Using LDA in SIESTA 5.4.2, the density of states near the Fermi level, mean nearest-neighbour distance and density were calculated for 12 crystals that contain antimony, and these values make up the table below.

| crystal | structure | DOS within 0.2 eV of the Fermi level (states/eV per atom) | mean nearest-neighbour distance (Å) | density (g/cm³) |
|---|---|---|---|---|
| Ge2Sb2Te5 | P-3m1 | 0.119 | 2.9735 | 6.6 |
| SbS | NiAs type | 0.426 | 2.8587 | 5.9 |
| AlSb | rock salt | 0.558 | 2.8380 | 5.4 |
| GeSnSb2 | R3m | 0.356 | 2.7655 | 5.8 |
| Cu2AuSb | F-43m | 0.433 | 2.7511 | 11.5 |
| CrSb | NiAs type | 0.600 | 2.6759 | 7.6 |
| In5Sb4N | R3m | 0.174 | 2.6076 | 5.9 |
| TaSbSe4 | Cm | 0.353 | 2.6025 | 7.2 |
| In3Sb2N | Immm | 0.329 | 2.5453 | 7.5 |
| AlIn2Sb2N | I-4m2 | 0.276 | 2.4432 | 5.7 |
| InBSb2 | R3m | 0.186 | 2.4181 | 6.0 |
| SrSbO3 | cubic perovskite | 0.140 | 2.2527 | 5.9 |

For these crystals, the density and the density of states near the Fermi level vary without any clear connection to each other. CrSb and In3Sb2N have nearly the same density (7.6 g/cm³ and 7.5 g/cm³), but their density of states near the Fermi level differs clearly, being 0.600 states/eV per atom for CrSb and 0.329 states/eV per atom for In3Sb2N. The density ranges from 5.4 g/cm³ for AlSb, which has the lowest density, up to 11.5 g/cm³ for Cu2AuSb, which has the highest density.